Below are calculated values of the Poisson's ratio and Debye temperature for 9 crystals of space group P6/mmm. The method throughout was PET-OMAD-S, run in UPET 0.3.1.

| crystal | Poisson's ratio | elastic Debye temperature (K) |
|---|---|---|
| Sb | 0.395 | 158 |
| WSe3 | 0.310 | 234 |
| LaGa2 | 0.252 | 283 |
| YGa2 | 0.203 | 355 |
| HfNbB4 | 0.179 | 716 |
| ZnBe5 | 0.173 | 805 |
| ZrNbB4 | 0.162 | 847 |
| TiNbB4 | 0.152 | 980 |
| HfTi3B8 | 0.114 | 949 |

By and large, the Debye temperature falls as the Poisson's ratio rises. Crystals whose Poisson's ratio is higher tend to have a Debye temperature that is lower. TiNbB4 goes against this: its Poisson's ratio is higher than that of HfTi3B8 (0.152 against 0.114), yet its Debye temperature is higher (980 K against 949 K). In the series TiNbB4 0.152, ZrNbB4 0.162, HfNbB4 0.179, only one element is swapped for the next one down its group, and the Poisson's ratio increases at every step.